Using the unnamed code with PBEsol, density and elastic constant C13 were calculated for 14 crystals that contain silicon. The table gives the results.

| crystal | structure | density (g/cm³) | C13 (GPa) |
|---|---|---|---|
| TiWSiC3 | P3m1 | 6.853 | 132 |
| Si3Ge | P3m1 | 3.160 | 34 |
| Ti2CoNi2Si4 | P3m1 | 5.213 | 123 |
| Ti4AlSiN2 | P-6m2 | 4.580 | 116 |
| Pt4SiGe | P4/mmm | 15.355 | 172 |
| ThCo2Si2 | I4/mmm | 8.850 | 135 |
| Si2GeC | P-4m2 | 3.929 | 94 |
| SiGe9 | I-4m2 | 5.031 | 46 |
| Si3P4 | P31c | 2.483 | 32 |
| Si2Ge3Sn | P3m1 | 4.615 | 32 |
| Si9Ge5 | R3m | 3.491 | 37 |
| Ti3Nb3SiGe2 | P-62m | 6.920 | 129 |
| HfSi4C5 | I-4 | 5.164 | 151 |
| SiPb | NiAs type | 8.048 | 51 |

In general, elastic constant C13 and density go up together here, with a few departures. Not every pair fits. HfSi4C5 has 151 GPa for the elastic constant C13 and SiPb has 51 GPa, but the density of HfSi4C5 (5.164 g/cm³) is lower than that of SiPb (8.048 g/cm³). Compare Si9Ge5 with Si2Ge3Sn as well. The elastic constant C13 of Si9Ge5 is higher (37 GPa vs 32 GPa), while the density of Si9Ge5 is lower (3.491 g/cm³ vs 4.615 g/cm³). The 4 crystals that contain titanium have a mean elastic constant C13 of 125 GPa. The others average 78 GPa.